## Computed elastic constant C13 and Poisson's ratio of crystals of three elements

The following elastic constant C13 and Poisson's ratio values were obtained from VASP 6.6.1 calculations with PBEsol. The set comprised 11 crystals of three elements.

| crystal | structure | C13 (GPa) | Poisson's ratio |
|---|---|---|---|
| Co2AgW | P4/mmm | 247.06 | 0.394 |
| NbMoN2 | P4/mmm | 162.28 | 0.370 |
| ScGaN2 | P3m1 | 118.82 | 0.336 |
| MgAgP | P4/nmm | 71.94 | 0.319 |
| MgHfO3 | R32 | 101.64 | 0.298 |
| Sc2GeS | R-3m | 68.37 | 0.298 |
| MgNi2O3 | P-3m1 | 141.19 | 0.294 |
| AlGa4Sb5 | I-4m2 | 37.84 | 0.254 |
| InBiTe2 | R-3m | 29.30 | 0.249 |
| NiP2O6 | P-31m | 79.23 | 0.244 |
| CsZnAs | P-6m2 | 8.62 | 0.233 |

The elastic constant C13 was highest for Co2AgW (247.06 GPa) and lowest for CsZnAs (8.62 GPa). Crystals with a higher elastic constant C13 generally had a higher Poisson's ratio as well. The trend did not hold for MgNi2O3 compared with MgAgP. Although MgNi2O3 had the higher elastic constant C13 (141.19 GPa versus 71.94 GPa), its Poisson's ratio (0.294) was lower than that of MgAgP (0.319).